Table of mean nearest-neighbour distance and density for crystals of space group R-3m

The table lists the mean nearest-neighbour distance and density of 11 crystals of space group R-3m, calculated with SevenNet-l3i5 in SevenNet. No calculation is needed for the mean atomic mass, which follows from the formula.

| crystal | mean nearest-neighbour distance (Å) | mean atomic mass (u) | density (g/cm³) |
|---|---|---|---|
| Ba2NF | 2.83 | 76.92 | 5.333 |
| PtTe | 2.63 | 161.34 | 11.328 |
| BaMgC2O6 | 1.54 | 28.17 | 3.689 |
| LiCoO2 | 1.95 | 24.47 | 5.339 |
| SiSn | 2.59 | 73.40 | 4.432 |
| KN3 | 1.62 | 20.28 | 1.570 |
| MnNiTe2 | 2.67 | 92.21 | 7.743 |
| TiGeN2 | 2.16 | 37.13 | 5.415 |
| Al2Tl2CoAu | 2.57 | 119.77 | 9.511 |
| LiMg | 3.09 | 15.62 | 1.222 |
| CuIr | 2.67 | 127.88 | 15.589 |

The highest density in the table belongs to CuIr, at 15.589 g/cm³, and the lowest to LiMg, at 1.222 g/cm³. Across the table, the mean atomic mass tends to be higher in crystals whose density is higher.

LiCoO2 departs from this pattern relative to SiSn. Its density is higher, 5.339 g/cm³ against 4.432 g/cm³, while its mean atomic mass is lower, 24.47 u against 73.40 u. The lower density of SiSn compared with LiCoO2 comes from the room its atoms take up. Its volume per atom is 27.502 Å³ against 7.610 Å³, which more than offsets the heavier atoms of SiSn, since density is mass over volume per atom.